Calculations with PBEsol in the unnamed plane-wave code provide the electron mean free path at 300 K, volume per atom and density of the 10 crystals that contain scandium compiled below.

```
crystal,structure,electron mean free path at 300 K (nm),volume per atom (Å³),density (g/cm³)
Sc2GeSe,R-3m,14.8,20.1,5.00
ScGe,Cmcm,8.7,18.6,5.26
ScP,P6_3/mmc,21.7,18.4,3.42
MgScAg2,Heusler,7.5,18.4,6.42
Sc2C,R-3m,5.3,17.3,3.27
MgScZn2,Heusler,12.7,17.1,4.85
Sc3AlN,Pm-3m,9.9,16.7,3.50
ScGa3,Cu3Au type,8.4,16.6,6.36
ScSi2,Cmcm,9.0,16.2,3.46
ScHfN2,P4/nmm,10.2,11.2,9.29
```

Sorting the crystals by electron mean free path at 300 K does not produce any clear ordering in volume per atom.